**The ionisation energy, electron affinity and band gap of films that contain zirconium**

This table gives 13 films that contain zirconium and their ionisation energy, electron affinity and band gap. All values come from HSE06@PBE calculations run in GPAW. The geometries come from an earlier relaxation with PBEsol.

```
crystal            crystal structure                     film  ionisation energy (eV)  electron affinity (eV)  band gap (eV)
ZrO2(001)                     rutile                    8.1 Å                     6.4                    1.42            5.0
ZrSiN2F2(010)                   Fdd2                    9.8 Å                     7.0                    2.73            4.2
ZrHfSeO3(010)                      –  10 Å, Se at the surface                     7.0                    3.88            3.1
Cs2ZrI6(111)                   Fm-3m                   20.0 Å                     6.1                    3.10            3.0
CaZrS3(010)                     Pnma                    5.5 Å                     6.7                    3.80            2.9
Ba2ZrS4(100)                  I4/mmm                    9.9 Å                     5.2                    2.80            2.4
ZrS2(001)                     P2_1/c                   15.6 Å                     5.9                    4.00            1.9
Zr3Sn3Se2S10(110)                  –   8 Å, Se at the surface                     6.6                    4.94            1.7
ZrSe2(100)                    Pca2_1                   10.0 Å                     4.4                    2.76            1.6
Zr5Si5Se4O16(001)                  –  13 Å, Se at the surface                     5.0                    3.65            1.4
Zr3Si3Se4O8(001)                   –   8 Å, Se at the surface                     5.0                    3.78            1.2
Zr3Sn3Te2S10(110)                  –   8 Å, Te at the surface                     6.1                    4.97            1.1
ZrSiC2(10-10)                 P6_3mc                   14.3 Å                     3.5                    2.80            0.7
```

The table shows a tendency. The larger the band gap, the higher the ionisation energy, in most cases. ZrSe2(100) goes against this tendency when set beside Zr3Sn3Te2S10(110). Its band gap is larger (1.6 eV against 1.1 eV). Its ionisation energy is lower (4.4 eV against 6.1 eV). Cs2ZrI6(111) and Zr3Sn3Se2S10(110) likewise depart from the pattern. Although Cs2ZrI6(111) has a larger band gap (3.0 eV versus 1.7 eV), its ionisation energy is lower (6.1 eV versus 6.6 eV).